**Table of defect formation energy and maximum shift of a host atom for oxygen interstitials**

This data set lists the defect formation energy and maximum shift of a host atom of 12 oxygen interstitials. All values were calculated with PBEsol in the unnamed code.

```
crystal  crystal structure                            defect  defect formation energy (eV)  max. shift of a host atom (Å)
ScNbC2                R-3m  O interstitial, cell of 29 atoms                          0.28                           0.14
TaB              rock salt  O interstitial, cell of 33 atoms                          1.30                           0.17
CoNiB                 Ima2  O interstitial, cell of 25 atoms                          2.20                           0.20
AgAu3                 C2/m  O interstitial, cell of 37 atoms                          1.59                           0.26
PdPt                P4/mmm  O interstitial, cell of 33 atoms                          1.37                           0.28
CeAs             rock salt  O interstitial, cell of 33 atoms                         -3.39                           0.29
WSi2                P6_222  O interstitial, cell of 28 atoms                          1.18                           0.34
TiGe2                 Fddd  O interstitial, cell of 37 atoms                         -0.74                           0.36
Cr2CuS4             spinel  O interstitial, cell of 29 atoms                         -0.10                           0.51
Mo6SbS8                R-3  O interstitial, cell of 31 atoms                         -0.56                           0.51
SiGeSn                P3m1  O interstitial, cell of 25 atoms                         -2.07                           0.53
NaSb                P2_1/c  O interstitial, cell of 33 atoms                         -2.17                           0.64
```

On the whole, maximum shift of a host atom and defect formation energy move in opposite directions: where the maximum shift of a host atom is larger, the defect formation energy tends to be lower. One counter-example is the O interstitial in Cr2CuS4, whose maximum shift of a host atom of 0.51 Å is larger than the 0.29 Å of the O interstitial in CeAs. Even so, its defect formation energy is higher, at -0.10 eV compared with -3.39 eV. The highest defect formation energy in the table belongs to the O interstitial in CoNiB (2.20 eV), and the lowest to the O interstitial in CeAs (-3.39 eV). The defects are treated as neutral. Atoms added or removed are taken from or returned to the pure elements.